Calculated with PBEsol in GPAW, the distance to the site's neighbours and change in volume per atom of 11 point defects in crystals that contain germanium are collected in the table below.

```
crystal  crystal structure                                           defect  mean distance to neighbours (Å)  change in volume (%)
GeS                   Pnma                       Sb-doped, cell of 32 atoms                            2.723                 1.779
Ti2GeC            P6_3/mmc                                           25% Si                            2.645                 5.094
Ge                P6_3/mmc                                         12.5% In                            2.629                 4.736
Si5Ge3               P-43m                                           10% Sb                            2.597                 3.325
Ge3Sn                  R3m                                           25% In                            2.576                -0.453
SiGe2Pb               Pmm2                                          12.5% P                            2.572                 0.472
SiGe3                 P3m1                       As-doped, cell of 36 atoms                            2.508                 0.769
SiGe9                I-4m2                       Al-doped, cell of 30 atoms                            2.462                 0.327
SiGe6                   Cm                       Ga-doped, cell of 28 atoms                            2.442                 0.141
Si3Ge2                  Cm                        P-doped, cell of 30 atoms                            2.370                -0.703
SiGe                   R3m  25% P, +0.5% biaxial strain in the (0001) plane                            2.369                -1.276
```

Change in volume per atom and distance to the site's neighbours tend to rise together here, with some exceptions. Compare Ge with 12.5% In with Sb-doped GeS. The change in volume per atom of Ge with 12.5% In is larger (4.736 % against 1.779 %), yet its distance to the site's neighbours (2.629 Å) is smaller than that of Sb-doped GeS (2.723 Å). At the top of the change in volume per atom range sits Ti2GeC with 25% Si with 5.094 %. At the bottom is SiGe with 25% P with -1.276 %. Of the crystals in the table, 7 contain silicon. Their mean change in volume per atom is 0.436 %, compared with 2.789 % for the remainder.